The table below gives the distance to the site's neighbours and substitution energy for 9 point defects in crystals that contain sulfur. All values were obtained from PET-OMat-S calculations carried out in UPET.

```
crystal    crystal structure                                                             defect  mean distance to neighbours (Å)  substitution energy (eV)
GeSnTeS                  R3m                                         Se-doped, cell of 28 atoms                           2.6556                     -0.28
Zn2GaCuS4              I-42m                                         Al-doped, cell of 32 atoms                           2.2841                     -0.97
Mg3SeS2                 P3m1                                         Te-doped, cell of 24 atoms                           2.7337                      1.32
GeCS4                    I-4                                         In-doped, cell of 30 atoms                           2.5050                      0.00
Na2Cd3S4               P-43m                                         Pt-doped, cell of 36 atoms                           2.4458                      3.64
SnS2                I4_1/amd                                         Pb-doped, cell of 24 atoms                           2.7138                      1.22
K2S             antifluorite                                         As-doped, cell of 24 atoms                           3.3442                      2.80
Mn2SeS                  R-3m                                         Br-doped, cell of 28 atoms                           2.8335                      0.18
GeS                      R3m  C-doped, −3% biaxial strain in the (0001) plane, cell of 32 atoms                           1.7409                      3.40
```

We find no evident connection between the substitution energy and the distance to the site's neighbours for this set of crystals. Of all entries, the substitution energy is highest for Pt-doped Na2Cd3S4, at 3.64 eV, and lowest for Al-doped Zn2GaCuS4, at -0.97 eV. Only neutral defects are considered here, and the energies assume that atoms are exchanged with the pure elements.